# Table of band gap, effective hole mass, effective electron mass and lattice parameter a for crystals of space group P-31m

The table lists band gap, effective hole mass, effective electron mass and lattice parameter a for 7 crystals of space group P-31m, calculated with rev-vdW-DF2 in VASP 6.6.1.

\begin{tabular}{lrrrr}
\hline
crystal & band gap (eV) & hole mass (mₑ) & electron mass (mₑ) & a (Å) \\
\hline
AlSnTe3 & 0.32 & 0.5 & 0.1 & 7.16 \\
ZrSnCl6 & 2.35 & 0.8 & 2.3 & 6.26 \\
TiPt2S6 & 0.60 & 0.5 & 1.3 & 6.03 \\
ZrGeCl6 & 2.43 & 0.9 & 2.4 & 6.22 \\
ScSiTe3 & 0.47 & 0.3 & 0.5 & 7.02 \\
ZrPt2S6 & 0.91 & 0.7 & 0.9 & 6.05 \\
CaSb2O6 & 2.66 & 3.2 & 0.4 & 5.30 \\
\hline
\end{tabular}

The band gap ranges from 0.32 eV for AlSnTe3 to 2.66 eV for CaSb2O6. Sorting by effective hole mass roughly sorts by band gap as well, with larger band gaps mostly among crystals of larger effective hole mass. Not every pair fits. Although the effective hole mass of AlSnTe3 is larger than that of ScSiTe3 (0.5 mₑ, 0.3 mₑ), its band gap, 0.32 eV, is smaller than the 0.47 eV of ScSiTe3. If the table is split, the 3 crystals that contain zirconium come to a mean band gap of 1.90 eV, the rest to 1.01 eV.